Calculated maximum shift of a host atom and outward shift of the neighbours of point defects in crystals that contain tin

Listed below are the maximum shift of a host atom and outward shift of the neighbours of 17 point defects in crystals that contain tin, as obtained from calculations at the LDA level with the unnamed plane-wave code.

| crystal | crystal structure | defect | max. shift of a host atom (Å) | mean outward shift of neighbours (Å) |
|---|---|---|---|---|
| SnPbSeS | – | S-on-Se antisite, sheet, cell of 36 atoms | 0.087 | -0.048 |
| Ba2TiSnO6 | Fm-3m | Sn vacancy, cell of 39 atoms | 0.126 | 0.095 |
| Cu3AuSn4 | C2 | Cu vacancy (site 2 of 3), cell of 31 atoms | 0.158 | -0.071 |
| Cu3Au4PdSn4 | C2/m | Sn-on-Cu antisite (site 1 of 3), cell of 36 atoms | 0.225 | 0.116 |
| Si3GeSnC3 | P3m1 | Si vacancy (site 1 of 3), cell of 31 atoms | 0.251 | 0.224 |
| BaSrTiSnO6 | Pmm2 | O vacancy (next to 1 Ti), cell of 29 atoms | 0.270 | 0.270 |
| HfSi2GeSn2N8 | Pm | N vacancy (site 1 of 8), cell of 27 atoms | 0.291 | -0.165 |
| Cu3Ag3Sn2 | Pmm2 | Sn vacancy (site 1 of 2), −0.75% biaxial strain in the (100) plane, cell of 31 atoms | 0.352 | -0.041 |
| Cu3Au3Sn2 | Amm2 | Au-on-Cu antisite (11-fold site), cell of 32 atoms | 0.369 | 0.076 |
| Sr2HfSnO6 | C2/m | O vacancy (3-fold site), cell of 29 atoms | 0.431 | -0.144 |
| CdSnAs2 | P-4m2 | Cd vacancy, cell of 31 atoms | 0.438 | -0.412 |
| Si3Ge4Sn | P3m1 | Si vacancy (site 3 of 3), cell of 31 atoms | 0.523 | -0.256 |
| Si11Sn | R3 | Si vacancy (site 2 of 7), cell of 23 atoms | 0.578 | -0.264 |
| Ge3Sn | P3m1 | Sn vacancy (site 2 of 2), cell of 31 atoms | 0.598 | -0.547 |
| SiSn2C | R3m | Sn vacancy (4-fold site), cell of 27 atoms | 0.685 | -0.535 |
| GeSn3C2 | I-4m2 | Sn vacancy (2-fold site), cell of 29 atoms | 0.993 | -0.517 |
| GeSn3 | P2/m | Ge vacancy, cell of 31 atoms | 2.100 | -0.521 |

On the whole, a larger outward shift of the neighbours is accompanied by a smaller maximum shift of a host atom. One departure from the trend concerns the O vacancy in BaSrTiSnO6 and the S-on-Se antisite in SnPbSeS. With 0.270 Å against -0.048 Å, the O vacancy in BaSrTiSnO6 has the larger outward shift of the neighbours, but its maximum shift of a host atom (0.270 Å) is larger than that of the S-on-Se antisite in SnPbSeS (0.087 Å). Of the crystals in the table, 6 contain germanium. Their maximum shift of a host atom averages 0.793 Å, against 0.338 Å for the others.